**Mercury-doped crystals and their calculated change in volume per atom, distance to the site's neighbours and maximum gap near the Fermi level**

Listed below are the change in volume per atom, distance to the site's neighbours and maximum gap near the Fermi level of 7 mercury-doped crystals, as calculated using r2SCAN and the unnamed code.

```
crystal  crystal structure                      defect  change in volume (%)  mean distance to neighbours (Å)  max. gap near the Fermi level (eV)
Cu3AsS4             Pmn2_1  Hg-doped, cell of 32 atoms                   3.4                             2.56                               0.496
InP               wurtzite  Hg-doped, cell of 48 atoms                  −0.1                             2.55                               1.017
ZnS                 P6_3mc  Hg-doped, cell of 48 atoms                   1.2                             2.51                               2.429
ZnF2                rutile  Hg-doped, cell of 48 atoms                   2.5                             2.26                               3.656
AlGa3O6                 R3  Hg-doped, cell of 40 atoms                   2.7                             2.23                               2.841
Al2O3                 R-3c  Hg-doped, cell of 70 atoms                   2.2                             2.19                               4.747
LaAlO3                R-3c  Hg-doped, cell of 70 atoms                   3.0                             2.15                               3.704
```

A comparison of the change in volume per atom with the distance to the site's neighbours reveals no clear trend for the crystals listed. Among the crystals considered, Hg-doped Cu3AsS4 has the largest change in volume per atom (3.4 %) and Hg-doped InP the smallest (−0.1 %).